**Films that contain germanium: electron affinity, minimum direct gap and ionisation energy**

The following table contains calculated values of electron affinity, minimum direct gap and ionisation energy for 9 films that contain germanium. The calculations were carried out in VASP with optB88-vdW. A different method, PBE, had been used to relax the crystal structures before these calculations were made.

| crystal | crystal structure | film | electron affinity (eV) | minimum direct gap (eV) | ionisation energy (eV) |
|---|---|---|---|---|---|
| BeGeAs2(11-20) | R3m | 9.7 Å | 5.1 | 0.22 | 5.273 |
| Ge3C(11-20) | P3m1 | 7.3 Å | 4.5 | 0.47 | 4.691 |
| Si2GeC(100) | Pmn2_1 | 10.0 Å | 4.7 | 0.61 | 5.054 |
| GeSnTeSe(11-20) | R3m | 8.5 Å | 4.3 | 0.86 | 5.030 |
| Si3Ge(100) | P2/m | 19.2 Å, H-capped | 4.1 | 0.94 | 4.884 |
| Ge2TeS(010) | Cm | 6.0 Å | 4.4 | 1.05 | 5.256 |
| SiGe(110) | zinc blende | 9.9 Å, H-capped | 3.6 | 1.19 | 4.810 |
| GeSnSe2(11-20) | R3m | 4.1 Å | 4.0 | 1.45 | 5.055 |
| Si5Ge(11-20) | P3m1 | 5.9 Å, H-capped | 3.5 | 1.59 | 5.077 |

A larger minimum direct gap mostly goes with a smaller electron affinity in this table, but not in every case. The trend does not hold everywhere. Compared with Ge3C(11-20), Si2GeC(100) has a larger minimum direct gap (0.61 eV against 0.47 eV), but its electron affinity is larger (4.7 eV against 4.5 eV). For Si5Ge(11-20), the minimum direct gap is largest in the table, at 1.59 eV. For BeGeAs2(11-20), it is smallest, at 0.22 eV.